We calculated lattice parameter a, lattice parameter b and formation energy for 10 crystals of space group Ccce. The runs used PET-OMat-S in UPET. Results are in the table. Mean atomic mass comes from the chemical formula, not from the calculations.

```
crystal  a (Å)   b (Å)  formation energy (eV/atom)  mean atomic mass (u)
Al4Cu     5.53  10.928                        0.01                  34.3
NiSn4     6.31  11.717                       −0.11                 106.7
CuSn4     6.33  12.452                        0.01                 107.7
Ga4Au     5.75  11.607                       −0.11                  95.2
PtSn4     6.50  11.678                       −0.29                 134.0
PdSn4     6.55  11.615                       −0.24                 116.3
Al4Pd     5.45  11.674                       −0.25                  42.9
Al4Pt     5.50  11.489                       −0.39                  60.6
AuSn4     6.56  12.175                       −0.09                 134.4
Ga4Ag     5.64  12.285                        0.03                  77.4
```

AuSn4 has the largest lattice parameter a in the table, at 6.56 Å. Al4Pd has the smallest, at 5.45 Å. The trend is positive. Crystals whose lattice parameter a is larger usually show a higher mean atomic mass. Al4Cu and Al4Pd do not fit. With 5.53 Å against 5.45 Å, Al4Cu has the larger lattice parameter a. Its mean atomic mass, 34.3 u, is nonetheless lower than that of Al4Pd, 42.9 u. The lattice parameter a neither rises nor falls all the way down the group: NiSn4 6.31 Å, PdSn4 6.55 Å, PtSn4 6.50 Å.